Computed effective electron masses of crystals of space group P-4m2

Using VASP with LAK, the effective electron masses were calculated for 10 crystals of space group P-4m2, and the table below presents them side by side. The structures used here were not relaxed with the same method but had been relaxed beforehand with PBEsol. Mean atomic mass is included for comparison, but it comes from the formula and not from the calculations.

\begin{tabular}{lrr}
\hline
crystal & mean atomic mass (u) & electron mass (mₑ) \\
\hline
ZrSiO4 & 30.6 & 0.372 \\
SiGeSn2O8 & 38.8 & 0.421 \\
Zr3GeO8 & 39.5 & 0.408 \\
ZrHfSn2O8 & 52.9 & 0.448 \\
SiGePb2O8 & 53.6 & 0.266 \\
Zn2SeS & 60.4 & 0.199 \\
Zn4TeSeS2 & 66.5 & 0.206 \\
Zn2TeS & 72.6 & 0.211 \\
ZrTiNi2Sn2 & 82.3 & 0.701 \\
CdPbSe2 & 119.4 & 0.323 \\
\hline
\end{tabular}

Of all the crystals in the table, ZrTiNi2Sn2 has the largest effective electron mass, at 0.701 mₑ, whereas Zn2SeS has the smallest effective electron mass, at 0.199 mₑ. The effective electron mass does not appear to follow the mean atomic mass in any clear way for these crystals. A mean effective electron mass of 0.523 mₑ is found for the 3 crystals that contain tin, against 0.284 mₑ for all the rest.